# Density of states near the Fermi level and mean nearest-neighbour distance of films with (10-10) faces

What follows are calculated density of states near the Fermi level and mean nearest-neighbour distance for 10 films with (10-10) faces. I did the calculations in the unnamed plane-wave code at the r2SCAN level.

```
crystal           crystal structure                     film  DOS within 0.2 eV of the Fermi level (states/eV per atom)  mean nearest-neighbour distance (Å)
MoP(10-10)                NiAs type                   14.0 Å                                                      0.468                                2.403
Zn2Al7(10-10)                 P-31m                    4.2 Å                                                      0.395                                2.779
HfN(10-10)                NiAs type                    8.1 Å                                                      0.319                                2.212
Ti3In3Ir2(10-10)              P-62m                   19.0 Å                                                      0.477                                2.690
ThAlRh(10-10)                 P-62m                    6.1 Å                                                      0.599                                2.683
ScOs2(10-10)               P6_3/mmc                    8.9 Å                                                      1.076                                2.609
Re2C(10-10)                P6_3/mmc                    7.4 Å                                                      0.542                                2.091
CuRu4(10-10)                      –  12 Å, Cu at the surface                                                      0.986                                2.614
ThInNi(10-10)                 P-62m                    6.3 Å                                                      1.078                                2.755
NbC(10-10)                NiAs type                    8.1 Å                                                      0.445                                2.182
```

In this table, mean nearest-neighbour distance does not follow density of states near the Fermi level in any consistent direction. Of all the crystals here, ThInNi(10-10) has the highest density of states near the Fermi level, 1.078 states/eV per atom, and HfN(10-10) the lowest density of states near the Fermi level, 0.319 states/eV per atom.